Below are the maximum atomic spin moment and gap between filled and empty levels of 7 point defects in crystals that contain magnesium. They were calculated, not measured. The method was DD-r2SCANH, and the program was the unnamed code. Structures were not relaxed in this step. They had been relaxed beforehand with r2SCAN.

```
crystal     crystal structure                             defect  max. spin moment of an atom (μB)  gap between filled and empty levels (eV)
Mg2GaCuSe4              I-42m         As-doped, cell of 40 atoms                             0.284                                       1.1
MgSiP2                  I-42d         Ge-doped, cell of 40 atoms                             0.261                                       1.4
Mg2ZnCd2S5               Imm2         As-doped, cell of 30 atoms                             0.401                                       1.6
MgCN2                    R-3m         Sb-doped, cell of 64 atoms                             0.339                                       3.1
Mg6NiO8                 Fm-3m  Li interstitial, cell of 61 atoms                             1.034                                       3.4
MgSiO3                   Cmcm                             25% Bi                             0.461                                       3.5
MgO                 rock salt         Se-doped, cell of 54 atoms                             0.751                                       4.2
```

Crystals with a larger gap between filled and empty levels mostly have a larger maximum atomic spin moment as well. Ge-doped MgSiP2 does not fit this pattern when set beside As-doped Mg2GaCuSe4. Its gap between filled and empty levels is larger, 1.4 eV against 1.1 eV. Its maximum atomic spin moment is smaller, 0.261 μB against 0.284 μB. Split the table into the 3 crystals that contain oxygen and the others. The mean gap between filled and empty levels is 3.7 eV in the first group. It is 1.8 eV in the second. Sorted by gap between filled and empty levels, the table starts with As-doped Mg2GaCuSe4 at 1.1 eV. It ends with Se-doped MgO at 4.2 eV.